Values of shear modulus, elastic constant C13, elastic constant C44 and elastic constant C12 for crystals that contain carbon

This table covers 12 crystals that contain carbon. For each it gives shear modulus, elastic constant C13, elastic constant C44 and elastic constant C12, as calculated with SevenNet-0 using SevenNet.

| crystal | shear modulus (GPa) | C13 (GPa) | C44 (GPa) | C12 (GPa) |
|---|---|---|---|---|
| CaSc2CO2 (I4/mmm) | 41.30 | 84.44 | 42.88 | 109 |
| GaMo4P2C (P-3m1) | 51.77 | 207.50 | 61.73 | 204 |
| ZrAlC2 (R-3m) | 107.11 | 86.44 | 83.30 | 160 |
| Mn2FeSnC (P4/mmm) | 50.66 | 137.61 | 34.71 | 138 |
| Ti2TaSiC2 (P-6m2) | 90.86 | 159.44 | 105.60 | 139 |
| TiTaNbC3 (P-3m1) | 131.50 | 212.61 | 165.22 | 182 |
| ErNbInC (P6_3mc) | 35.77 | 94.54 | 32.53 | 84 |
| WSiC2 (P-4m2) | 45.34 | 212.59 | 36.30 | 124 |
| ZrHfCN (P4/mmm) | 127.95 | 131.36 | 107.38 | 207 |
| In2CS (R3m) | 28.19 | 38.93 | 19.28 | 69 |
| FePbCO2 (P4/mmm) | 35.14 | 67.03 | 42.30 | 88 |
| Nb3Al3C5 (P6_3/mmc) | 99.72 | 121.56 | 101.38 | 175 |

Where the shear modulus is higher, the elastic constant C12 is mostly higher as well. Compare ZrAlC2 and GaMo4P2C. The shear modulus is higher for ZrAlC2 (107.11 GPa) than for GaMo4P2C (51.77 GPa). The elastic constant C12 is lower for ZrAlC2 (160 GPa) than for GaMo4P2C (204 GPa).